Here we look at 10 crystals that contain zinc. For each one, the table gives the maximum zone-centre phonon frequency without LO shift and density as calculated with PET-MAD-S 1.6 using UPET.

| crystal | structure | max. phonon at Γ, no LO shift (cm⁻¹) | density (g/cm³) |
|---|---|---|---|
| Zn2Au | I4/mmm | 170 | 11.8 |
| Zn3Te2Se | P-3m1 | 153 | 6.7 |
| Zn2Sn | antifluorite | 136 | 6.5 |
| Zn2As3I | C2/c | 258 | 5.6 |
| Cu2ZnSnSe4 | I-42m | 216 | 5.6 |
| CaZn2Sb2 | P-3m1 | 182 | 5.4 |
| BaZnGeSb2 | P-6m2 | 201 | 5.2 |
| MgZnGa | I-4m2 | 250 | 4.2 |
| MgZn2CdS4 | Pm | 360 | 3.8 |
| LiZnPS4 | I-4 | 530 | 2.6 |

As a general pattern, the maximum zone-centre phonon frequency without LO shift tends to be lower where the density is higher. Some crystals may not follow it. Looking closely, Zn2As3I and BaZnGeSb2 do not fit the pattern. The density is 5.6 g/cm³ for Zn2As3I and 5.2 g/cm³ for BaZnGeSb2, while the maximum zone-centre phonon frequency without LO shift is 258 cm⁻¹ for Zn2As3I and 201 cm⁻¹ for BaZnGeSb2, so the maximum zone-centre phonon frequency without LO shift of Zn2As3I is higher. Likewise, comparing Zn2Au and Zn2Sn shows that the tendency does not always hold. The density is higher for Zn2Au (11.8 g/cm³) than for Zn2Sn (6.5 g/cm³), but the maximum zone-centre phonon frequency without LO shift is higher for Zn2Au (170 cm⁻¹) than for Zn2Sn (136 cm⁻¹). A quick scan shows that the maximum zone-centre phonon frequency without LO shift ranges from 136 cm⁻¹ for Zn2Sn up to 530 cm⁻¹ for LiZnPS4.